## On the density of states near the Fermi level, density and volume per atom of crystals that contain tin

The following table contains the density of states near the Fermi level, density and volume per atom of 12 crystals that contain tin. These values were obtained by calculation with PBE, run in VASP. No calculation was needed for the mean atomic mass, which was derived from the formula of each crystal.

```
crystal     structure  mean atomic mass (u)  DOS within 0.2 eV of the Fermi level (states/eV per atom)  density (g/cm³)  volume per atom (Å³)
Si4GeSn3           Cm                    68                                                        0.0            4.278                 26.26
ScSn3As4        Pm-3m                    88                                                        0.3            6.137                 23.70
Mg6AlSn         P-6m2                    36                                                        0.4            2.769                 21.85
LuPtSn          P-62m                   163                                                        0.3           12.712                 21.28
Ge3Sn4C3         Imm2                    73                                                        0.2            5.786                 20.92
In2Cu3Sn2        C2/m                    94                                                        0.4            7.729                 20.19
Ag2AuSn       Heusler                   133                                                        0.3           11.224                 19.65
Ga3Pt2Sn          R3m                   120                                                        0.4           10.153                 19.57
SnO              C2/m                    67                                                        0.2            5.728                 19.53
CuAu5Sn2         Pmm2                   161                                                        0.3           13.823                 19.31
ZnCdSn2O4      P4/mmm                    60                                                        0.2            6.855                 14.51
Mn2CdFe4Sn       R-3m                    71                                                        1.3            8.398                 13.95
```

The density and the mean atomic mass generally rose together: a higher density mostly went with a higher mean atomic mass. One exception was ZnCdSn2O4, whose density of 6.855 g/cm³ was higher than the 4.278 g/cm³ of Si4GeSn3, while its mean atomic mass, 60 u, was lower than that of Si4GeSn3, 68 u. Si4GeSn3 was the less dense of the two even though its atoms were heavier than those of ZnCdSn2O4. The reason was that they took up more room, with a volume per atom of 26.26 Å³ against 14.51 Å³. Another such case was found for Mn2CdFe4Sn and ScSn3As4. Of the two, Mn2CdFe4Sn had the higher density, at 8.398 g/cm³ compared with 6.137 g/cm³ for ScSn3As4, but its mean atomic mass was lower, at 71 u against 88 u. Although the atoms of ScSn3As4 were heavier on average, ScSn3As4 was less dense than Mn2CdFe4Sn. This was because each atom occupied more volume, 23.70 Å³ compared with 13.95 Å³.